### Table of electron affinity and minimum direct gap for films with (010) faces

The table lists 11 films with (010) faces with their electron affinity and minimum direct gap. All values were calculated with PBE in SIESTA. The atomic positions and cells had been relaxed with r2SCAN before these runs.

\begin{tabular}{lrrrr}
\hline
crystal & crystal structure & film & electron affinity (eV) & minimum direct gap (eV) \\
\hline
BaSnS2(010) & P2\_1/c & 12.5 Å & 1.61 & 2.03 \\
Ba2TaBiO6(010) & C2/m & 6.1 Å & 1.77 & 3.12 \\
Sc2InN3(010) & Immm & 4.6 Å & 2.41 & 1.63 \\
YSc2In2N5(010) & Imm2 & 4.6 Å & 2.60 & 1.11 \\
Ca2PbO4(010) & Pbam & 14.6 Å & 3.10 & 1.83 \\
SiSn(010) & Imm2 & 3.7 Å, H-capped & 3.20 & 1.76 \\
BaSe2(010) & C2/c & 9.6 Å & 3.22 & 0.98 \\
Al4GaSb4As(010) & Cm & 4.3 Å & 3.46 & 1.59 \\
Cd2HgSeS2(010) & Cm & 4.1 Å & 3.75 & 2.03 \\
AlGaO3(010) & Cc & 11.2 Å & 3.91 & 3.14 \\
HfSiO4(010) & Cmmm & 16.4 Å & 5.51 & 1.41 \\
\hline
\end{tabular}

We see no clear link between the electron affinity and the minimum direct gap in these data. AlGaO3(010) has the largest minimum direct gap in the table, 3.14 eV. BaSe2(010) has the smallest, 0.98 eV. Split the table in two. The 4 crystals that contain oxygen have a mean minimum direct gap of 2.38 eV. The remaining ones average 1.59 eV.